Listed are 11 crystals that contain magnesium and their effective hole mass and band gap. The calculations used mBJ and were carried out in VASP. Relaxation of the structures was done earlier, using PBE. No calculation lies behind the mean atomic mass. It follows directly from the formula.

```
crystal      structure  hole mass (mₑ)  mean atomic mass (u)  band gap (eV)
MgZnSnO4        Pmc2_1            4.87                  38.9            3.5
MgSiO3            Ibam            2.95                  20.1            7.2
MgSi2GeO6           R3            2.28                  24.9            5.6
LiMg6AlO8       P4/mmm            1.71                  19.2            5.4
MgHfTiPbO6         R3m            1.48                  55.4            3.7
Mg3Zn4CdS8          Pm            0.85                  44.0            3.7
Mg2GeSnN4           Pc            0.78                  37.0            3.0
MgZn2Cd2S5         R3m            0.74                  54.0            3.0
MgSiP2           I-42d            0.43                  28.6            2.2
MgPb4Te2Se3         Cm            0.24                 134.5            1.3
MgSn4Te2Se3         Cm            0.13                  99.1            0.6
```

The band gap ranges from 0.6 eV for MgSn4Te2Se3 to 7.2 eV for MgSiO3. In most pairs of crystals, the one with the larger effective hole mass also has the larger band gap. Compare MgZnSnO4 with LiMg6AlO8. With 4.87 mₑ against 1.71 mₑ, MgZnSnO4 has the larger effective hole mass. Its band gap, however, is smaller, at 3.5 eV against 5.4 eV. The 5 crystals that contain oxygen have a mean band gap of 5.1 eV. For the others, the mean is 2.3 eV.